**Table of effective electron mass and minimum direct gap for crystals of space group P3m1 that contain sulfur**

This table collects calculated effective electron mass and minimum direct gap for 12 crystals of space group P3m1 that contain sulfur, obtained with r2SCAN+D3(BJ) in VASP 6.6.1. The crystal structures were relaxed beforehand with a different method, PBE+D3(BJ). The mean atomic mass is not a calculated result but follows from the formula.

```
crystal      mean atomic mass (u)  electron mass (mₑ)  minimum direct gap (eV)
Al3Ga5Se6S2                  60.5               0.627                    1.489
In4TeSe2S                    97.1               0.106                    0.628
Ga3InSeS3                    62.4               0.186                    1.563
Al2Ga5InS8                   48.4               0.852                    1.837
GaIn3Se2S2                   79.5               0.155                    0.855
GaInS2                       62.2               0.188                    1.376
Al4Te2SeS                    59.3               0.441                    1.828
Ga3InSe3S                    74.1               0.142                    1.234
Ga4In4Se5S3                  76.8               0.161                    1.016
GaIn3Se3S                    85.4               0.128                    0.873
Ga4Tl4Se5S3                  99.2               0.075                    0.366
ZnPbSeS                      95.9               0.135                    0.511
```

The effective electron mass ranges from 0.075 mₑ for Ga4Tl4Se5S3 to 0.852 mₑ for Al2Ga5InS8. Crystals with a larger effective electron mass mostly have a lower mean atomic mass, though not without exception. Against this tendency, Al3Ga5Se6S2 combines a larger effective electron mass than Al4Te2SeS (0.627 mₑ against 0.441 mₑ) with a mean atomic mass that is higher (60.5 u against 59.3 u). A mean effective electron mass of 0.640 mₑ holds for the 3 crystals that contain aluminium, and a mean of 0.142 mₑ for all others.